**Calculated elastic constant C33, longitudinal speed of sound and elastic constant C13 for crystals that contain zinc**

Below are elastic constant C33, longitudinal speed of sound and elastic constant C13 for 9 crystals that contain zinc. All numbers come from SevenNet-l3i5 calculations run in SevenNet 0.13.0.

```
crystal            C33 (GPa)  longitudinal speed of sound (km/s)  C13 (GPa)
ScZnAlO4 (R3m)           292                                 7.9        120
HfZnO3 (R3c)             205                                 5.5         93
Zn3TeO6 (R3)             199                                 5.5         84
CaZn3O4 (P3m1)           171                                 5.5         81
Zn6Se5S (R3)             110                                 4.3         36
Mg3ZnSe4 (P4/mmm)        106                                 4.9         47
ZnTe (P6_422)             77                                 3.5         39
ZnSnAs2 (I-42d)           69                                 3.7         40
ZnIn2S4 (I-4)             49                                 3.7         26
```

Broadly, where the elastic constant C33 is higher, the longitudinal speed of sound is higher too. Not every pair fits. ZnTe has 77 GPa for the elastic constant C33 and ZnIn2S4 has 49 GPa, but the longitudinal speed of sound of ZnTe (3.5 km/s) is lower than that of ZnIn2S4 (3.7 km/s). Mean longitudinal speed of sound: 6.1 km/s for the 4 crystals that contain oxygen, 4.0 km/s for all others. The longitudinal speed of sound ranges from 3.5 km/s for ZnTe to 7.9 km/s for ScZnAlO4.